## How crystals of space group R3 compare in minimum optical phonon frequency, mean nearest-neighbour distance and maximum zone-centre phonon frequency without LO shift

Here are 16 crystals of space group R3 with their minimum optical phonon frequency, mean nearest-neighbour distance and maximum zone-centre phonon frequency without LO shift. Every value comes from a PBE calculation run in the unnamed code.

```
crystal     min. optical phonon at Γ (cm⁻¹)  mean nearest-neighbour distance (Å)  max. phonon at Γ, no LO shift (cm⁻¹)
LiNb2HO6                           -1461.55                                1.748                               1227.88
LaGaB2O6                             107.06                                1.553                               1216.37
AlB2N3                               256.04                                1.625                               1003.09
Hf3Ge3N8                              58.87                                1.911                                803.92
LuAl2GaO6                            141.71                                1.943                                671.80
AlIn2N3                               95.46                                2.010                                655.37
ScGa3O6                              148.79                                1.964                                637.63
LuGa3O6                              124.87                                1.978                                625.92
La2ScAlO6                            113.85                                2.071                                603.27
MgCdSn2O6                            109.58                                2.091                                588.46
LaScAlBiO6                            82.40                                2.070                                585.27
Zr6CN3                               140.06                                2.275                                550.28
Mg5ZnO6                              144.46                                1.990                                528.11
Si7Sn                                 94.23                                2.388                                458.86
Si7Ge                                124.89                                2.355                                434.86
Co3IrSi4                             133.34                                2.345                                417.67
```

There is a clear tendency here for a larger mean nearest-neighbour distance to come with a lower maximum zone-centre phonon frequency without LO shift. Not every crystal fits. La2ScAlO6 has a mean nearest-neighbour distance of 2.071 Å and Mg5ZnO6 one of 1.990 Å, so the mean nearest-neighbour distance of La2ScAlO6 is larger. Yet the maximum zone-centre phonon frequency without LO shift of La2ScAlO6 is higher: 603.27 cm⁻¹ against 528.11 cm⁻¹. AlIn2N3 and LuGa3O6 break the pattern too: AlIn2N3 has the larger mean nearest-neighbour distance (2.010 Å against 1.978 Å), yet its maximum zone-centre phonon frequency without LO shift is higher than that of LuGa3O6 (655.37 cm⁻¹ against 625.92 cm⁻¹). Si7Sn has the largest mean nearest-neighbour distance in the table, at 2.388 Å, and LaGaB2O6 the smallest, at 1.553 Å. If you spot a negative phonon frequency in the table, read it as an imaginary frequency. Its presence means the structure is not stable as it stands. Not all of these crystals are necessarily real. Calculations of this kind do not show which ones can be made, and a few exist only on paper.